For 11 crystals of space group P-62m, the elastic constant C12, maximum zone-centre phonon frequency without LO shift and elastic constant C11 were calculated with PET-OMat-S in UPET. The results are given below.

| crystal | C12 (GPa) | max. phonon at Γ, no LO shift (cm⁻¹) | C11 (GPa) |
|---|---|---|---|
| Lu3Sc5S | 37 | 231.1 | 84.2 |
| PdPtP | 192 | 358.6 | 178.5 |
| ZrHfAl2Fe2 | 104 | 356.5 | 188.7 |
| Ti6Sn2B | 72 | 546.4 | 201.7 |
| Ta6Si2Ge | 141 | 369.7 | 313.7 |
| Ti3P2S3 | 108 | 405.5 | 218.6 |
| PdIrSi | 236 | 378.0 | 285.1 |
| V3As2Se3 | 83 | 298.0 | 159.4 |
| SrLiP | 28 | 330.0 | 67.1 |
| Mo6Si2Ge | 218 | 371.7 | 298.9 |
| MnFeSb | 98 | 264.5 | 123.3 |

There is a positive tendency: where the elastic constant C11 is higher, the maximum zone-centre phonon frequency without LO shift is usually higher. Ta6Si2Ge is an exception to this: its elastic constant C11 is higher than that of Ti6Sn2B (313.7 GPa against 201.7 GPa), yet its maximum zone-centre phonon frequency without LO shift is lower (369.7 cm⁻¹ against 546.4 cm⁻¹).